This table contains calculated values of the volume per atom and density for 15 crystals of space group F-43m that contain indium. The calculations were made with PBEsol in VASP. Unlike the other values, the mean atomic mass is obtained from the formula alone.

| crystal | mean atomic mass (u) | volume per atom (Å³) | density (g/cm³) |
|---|---|---|---|
| InBH4S | 23 | 9.699 | 3.955 |
| InCu4Au | 94 | 13.830 | 11.326 |
| Mg2InPd | 67 | 17.991 | 6.226 |
| PrInPt4 | 173 | 18.087 | 15.853 |
| LiIn2Cu | 75 | 18.137 | 6.869 |
| InMo4S8 | 58 | 18.168 | 5.309 |
| LuInCuAu | 138 | 18.393 | 12.420 |
| InCd2Pd | 112 | 18.751 | 9.876 |
| LiInPtPb | 131 | 18.901 | 11.510 |
| LiIn2Cd | 87 | 21.981 | 6.591 |
| In5AuS8 | 73 | 22.469 | 5.424 |
| In5AgS8 | 67 | 22.576 | 4.930 |
| InBSCl4 | 43 | 23.534 | 3.019 |
| KNaAlIn | 51 | 25.465 | 3.324 |
| GaInSb2 | 107 | 31.602 | 5.623 |

The mean atomic mass mostly increases along with the density. An exception is LiIn2Cu: its density is higher than that of GaInSb2 (6.869 g/cm³ against 5.623 g/cm³), yet its mean atomic mass is lower (75 u against 107 u). GaInSb2 is less dense than LiIn2Cu even though its atoms are heavier. This is explained by the volume per atom, which is 31.602 Å³ for GaInSb2 and 18.137 Å³ for LiIn2Cu. For the 5 crystals that contain sulfur, the density averages 4.527 g/cm³. The remaining crystals average 8.962 g/cm³. The highest density in the table is found for PrInPt4 (15.853 g/cm³), the lowest for InBSCl4 (3.019 g/cm³).